Work function and density of states near the Fermi level in films that contain aluminium

This table covers 10 films that contain aluminium. It gives their work function and density of states near the Fermi level, calculated with RPBE. The program was VASP. Before these calculations, the structures were relaxed with PBE.

```
crystal            crystal structure                     film  work function (eV)  DOS within 0.2 eV of the Fermi level (states/eV per atom)
AlRu(110)                  CsCl type                   10.6 Å               4.601                                                       0.99
Al5W2(11-20)                       –   10 Å, W at the surface               4.464                                                       0.60
MnAlAu2(110)                 Heusler                    9.0 Å               4.456                                                       0.46
Al6Cu2Ru(10-10)                P-3m1                   14.1 Å               4.341                                                       0.46
Ti2AlGa(110)                    Pmmm                    4.6 Å               4.184                                                       1.62
TiAl2(100)                      Cmmm                    5.9 Å               4.086                                                       0.68
Li6AlGa2In(11-20)                  –   9 Å, Al at the surface               3.654                                                       0.29
NaAlGe(100)                   P4/nmm                   10.5 Å               3.407                                                       0.18
Sc2Al5(11-20)                      –  10 Å, Sc at the surface               3.281                                                       0.93
Ti2AlAs(100)                    Imm2                    6.9 Å               3.226                                                       0.97
```

Sorting by density of states near the Fermi level gives no clear order in the work function. The work function ranges from 3.226 eV for Ti2AlAs(100) to 4.601 eV for AlRu(110).